# Crystals of three elements: shear modulus and band gap

The table lists shear modulus and band gap for 10 crystals of three elements, calculated with PBE in GPAW 26.7.0.

| crystal | shear modulus (GPa) | band gap (eV) |
|---|---|---|
| Y2PS (P4/mmm) | 61.33 | 0.000 |
| TiMo2B6 (R-3m) | 184.38 | 0.000 |
| TiMoGe2 (P-6m2) | 71.47 | 0.000 |
| Mg4SiSn (P4/mmm) | 32.46 | 0.000 |
| Pb4TeS3 (Pm-3m) | 26.92 | 0.188 |
| Cr2CdSe4 (spinel) | 25.65 | 0.390 |
| Cd4Te3S (P-43m) | 14.38 | 0.500 |
| AlIn3P4 (P-43m) | 34.87 | 1.075 |
| K3NaH4 (Pm-3m) | 12.00 | 2.232 |
| Cs2SiF6 (Fm-3m) | 6.56 | 6.990 |

- The highest shear modulus in the table belongs to TiMo2B6 (184.38 GPa), the lowest to Cs2SiF6 (6.56 GPa).
- Band gap and shear modulus tend to move in opposite directions: where band gap is larger, shear modulus is usually lower.
- An exception: AlIn3P4 has a larger band gap than Pb4TeS3 (1.075 eV, 0.188 eV), while its shear modulus of 34.87 GPa is higher than the 26.92 GPa of Pb4TeS3.

As usual for PBE, the band gaps here are likely smaller than measured ones.